### Computed Debye temperature, volume per atom, Poisson's ratio and Young's modulus across crystals that contain silver

Calculated with PET-MAD-S 1.6 in UPET 0.3.1, the Debye temperature, volume per atom, Poisson's ratio and Young's modulus of 8 crystals that contain silver are collected in the table below. Calculations of this kind do not show whether all of these crystals can be made, and some exist only on paper.

| crystal | structure | elastic Debye temperature (K) | volume per atom (Å³) | Poisson's ratio | Young's modulus (GPa) |
|---|---|---|---|---|---|
| Cu5Ag3 | I4/mmm | 302.5 | 13.744 | 0.3259 | 121.16 |
| Th2Ag | I4/mcm | 162.8 | 27.913 | 0.3460 | 66.52 |
| RbKAlAgF6 | F-43m | 292.1 | 14.916 | 0.3480 | 51.76 |
| BeAg2PbS4 | I-42m | 225.3 | 21.971 | 0.3564 | 50.94 |
| In2Ag2SeS3 | C2 | 169.0 | 25.347 | 0.3982 | 30.84 |
| Ag2HgSnSe4 | I-42m | 141.2 | 28.220 | 0.3986 | 28.50 |
| In5Ag2 | C2/m | 91.2 | 22.549 | 0.4544 | 13.92 |
| CuAgAuSn | P3m1 | 72.3 | 18.089 | 0.4822 | 10.30 |

At the top of the Debye temperature range sits Cu5Ag3 with 302.5 K. At the bottom is CuAgAuSn with 72.3 K. Crystals with a higher Poisson's ratio mostly have a lower Debye temperature, though not in every case. Against the tendency, BeAg2PbS4 shows a higher Poisson's ratio than Th2Ag (0.3564 vs. 0.3460), while its Debye temperature is higher (225.3 K vs. 162.8 K). Close in Poisson's ratio (0.3460 vs. 0.3480), Th2Ag and RbKAlAgF6 still differ clearly in Debye temperature: 162.8 K against 292.1 K.